**Formation energy and product of resistivity and mean free path of crystals that contain tungsten from calculation**

The formation energy and product of resistivity and mean free path in this table belong to 12 crystals that contain tungsten and result from calculations with PBE in GPAW. Unlike the other columns, the mean atomic mass comes from the chemical formula, not from a calculation.

```
crystal  structure  formation energy (eV/atom)  resistivity × mean free path (×10⁻¹⁶ Ω m²)  mean atomic mass (u)
TiWC           R3m                     −0.4042                                        14.2                 81.24
W2MoC3         R32                     −0.2120                                        26.0                 83.28
TaWC          P3m1                     −0.3755                                        11.1                125.60
TiAl2W      P4/mmm                     −0.1403                                        10.8                 71.42
WSiC2        P-4m2                      0.4395                                         7.7                 58.99
CrW3         Fm-3m                      0.0603                                         9.1                150.88
VWC2         P-6m2                     −0.1734                                         8.5                 64.70
ZrWC2        P-6m2                     −0.4508                                        25.7                 74.77
TiAl2W      I4/mmm                     −0.2229                                        12.5                 71.42
ZrWSi2       P-6m2                     −0.2113                                        10.7                 82.81
ZrWGe2       P-6m2                      0.0346                                        10.7                105.08
WC         WC type                     −0.2203                                        26.5                 97.93
```

The product of resistivity and mean free path and the formation energy mostly move in opposite directions: where the product of resistivity and mean free path is larger, the formation energy is usually lower. The tendency breaks for W2MoC3 and TaWC. With 26.0 ×10⁻¹⁶ Ω m² against 11.1 ×10⁻¹⁶ Ω m², the product of resistivity and mean free path of W2MoC3 is larger, yet its formation energy (−0.2120 eV/atom) is higher than that of TaWC (−0.3755 eV/atom).

WC and TiWC also break the trend: WC has the larger product of resistivity and mean free path (26.5 ×10⁻¹⁶ Ω m² against 14.2 ×10⁻¹⁶ Ω m²), yet its formation energy is higher (−0.2203 eV/atom against −0.4042 eV/atom). Split the table into the 7 crystals that contain carbon and the rest. The mean product of resistivity and mean free path is 17.1 ×10⁻¹⁶ Ω m² in the first group and 10.8 ×10⁻¹⁶ Ω m² in the second. The product of resistivity and mean free path is largest for WC, at 26.5 ×10⁻¹⁶ Ω m², and smallest for WSiC2, at 7.7 ×10⁻¹⁶ Ω m².